**Minimum optical phonon frequency and elastic constant C11 of crystals that contain oxygen**

For 10 crystals that contain oxygen I ran SevenNet-0 calculations in SevenNet to get the minimum optical phonon frequency and elastic constant C11. The values are in the table. The mean atomic mass is not a result of the calculations. It follows from the formula.

```
crystal,mean atomic mass (u),min. optical phonon at Γ (cm⁻¹),C11 (GPa)
KLaHf2O6 (P4/mmm),63.1,-53,306.78
Ba3Zr2HfO9 (P4/mmm),61.1,62,292.03
NbVAg2O6 (Fm-3m),45.6,-225,287.79
HfZnO3 (R-3),58.4,99,264.78
LuScO3 (P3m1),53.6,134,258.74
MgCoO2 (P3m1),28.8,117,162.10
AlBi3O6 (R3),75.0,72,149.03
K2NbVO6 (Fm-3m),31.8,-310,119.34
CuSbC2O6 (R-3),30.5,69,116.25
Li2Pt4BiAsO8 (P4mm),75.4,54,107.51
```

The elastic constant C11 of KLaHf2O6, 306.78 GPa, is the highest elastic constant C11 here, while that of Li2Pt4BiAsO8, 107.51 GPa, is the lowest elastic constant C11. In these crystals the mean atomic mass and the elastic constant C11 look unrelated. Averaged over the 3 crystals that contain hafnium, the elastic constant C11 is 287.86 GPa. For the rest it is 171.54 GPa. In the phonon table below, a negative frequency stands for an imaginary one. I read any such entry as a sign that the structure is not stable in this form.